**Crystals of space group C2: formation energy and Young's modulus**

The formation energy and Young's modulus listed here for 10 crystals of space group C2 are calculated values. We obtained them with PET-OMat-S in UPET 0.3.1.

<table>
<tr><th>crystal</th><th>formation energy (eV/atom)</th><th>Young's modulus (GPa)</th></tr>
<tr><td>Al2GaIn5Te8</td><td>-0.336</td><td>30</td></tr>
<tr><td>Al3InAg4Te8</td><td>-0.350</td><td>41</td></tr>
<tr><td>Mg3ZnC4N8</td><td>-0.519</td><td>48</td></tr>
<tr><td>Au4N3Cl3</td><td>0.604</td><td>53</td></tr>
<tr><td>AlGaIn2BSb5</td><td>0.059</td><td>64</td></tr>
<tr><td>Cu3Pd7</td><td>-0.054</td><td>122</td></tr>
<tr><td>PdPt5Si3</td><td>-0.706</td><td>133</td></tr>
<tr><td>VCo3NiMo</td><td>-0.041</td><td>224</td></tr>
<tr><td>Si3GeSn2N8</td><td>-0.428</td><td>245</td></tr>
<tr><td>Ta3Si2Ge4</td><td>-0.286</td><td>254</td></tr>
</table>

Of the crystals listed, Au4N3Cl3 has the highest formation energy (0.604 eV/atom) and PdPt5Si3 the lowest (-0.706 eV/atom). Within this set, there is no clear link between formation energy and Young's modulus. The 3 crystals that contain silicon have a mean formation energy of -0.473 eV/atom. The others have a mean of -0.091 eV/atom.